# Calculated defect formation energy and gap between filled and empty levels for point defects in crystals that contain sulfur

The table below gives the defect formation energy and gap between filled and empty levels of 12 point defects in crystals that contain sulfur, calculated with PBE+D3(BJ) in GPAW.

| crystal | crystal structure | defect | defect formation energy (eV) | gap between filled and empty levels (eV) |
|---|---|---|---|---|
| WSeS | Cm | W vacancy (next to 1 S and 5 Se), cell of 23 atoms | 4.78 | 0.00 |
| Sb2TeSeS | R3m | S-on-Sb antisite (6-fold site), cell of 35 atoms | 1.64 | 0.00 |
| Mo4TeSe3S4 | P3m1 | Mo vacancy (site 3 of 4), cell of 35 atoms | 5.72 | 0.00 |
| W4Se5S3 | P3m1 | Se-on-W antisite (site 1 of 4), cell of 36 atoms | 4.97 | 0.00 |
| Hf3Se5S | Cm | Se vacancy (site 1 of 5), cell of 26 atoms | 3.49 | 0.00 |
| Hf3Se2S4 | P-3m1 | Se-on-S antisite (site 1 of 2), cell of 36 atoms | 0.55 | 0.07 |
| WMoS4 | P-3m1 | S vacancy (site 3 of 4), cell of 47 atoms | 3.34 | 0.10 |
| Ga4Se3S | Imm2 | Se vacancy (site 1 of 3), cell of 31 atoms | 2.91 | 0.32 |
| Mo2TeSeS2 | P3m1 | Se-on-Te antisite, cell of 24 atoms | −0.84 | 0.35 |
| Ga8Se5S3 | Cm | Se vacancy (site 1 of 5), cell of 31 atoms | 2.88 | 0.35 |
| Mo4TeSeS6 | Cm | Se-on-S antisite (site 4 of 6), cell of 24 atoms | 0.43 | 0.54 |
| Sn2Se3S | P3m1 | S-on-Se antisite (site 1 of 3), cell of 24 atoms | −0.28 | 0.62 |

The defect formation energy ranges from −0.84 eV for the Se-on-Te antisite in Mo2TeSeS2 to 5.72 eV for the Mo vacancy in Mo4TeSe3S4. As a rule, the defect formation energy is lower where the gap between filled and empty levels is larger, though the trend is not strict. The trend does not hold for the S vacancy in WMoS4 and the S-on-Sb antisite in Sb2TeSeS. Although the S vacancy in WMoS4 has a larger gap between filled and empty levels (0.10 eV versus 0.00 eV), its defect formation energy is higher, at 3.34 eV compared with 1.64 eV. On average, the defect formation energy is 4.36 eV for the 3 crystals that contain tungsten, and 1.83 eV for the rest. The energies refer to neutral defects, formed by exchanging atoms with the pure elements.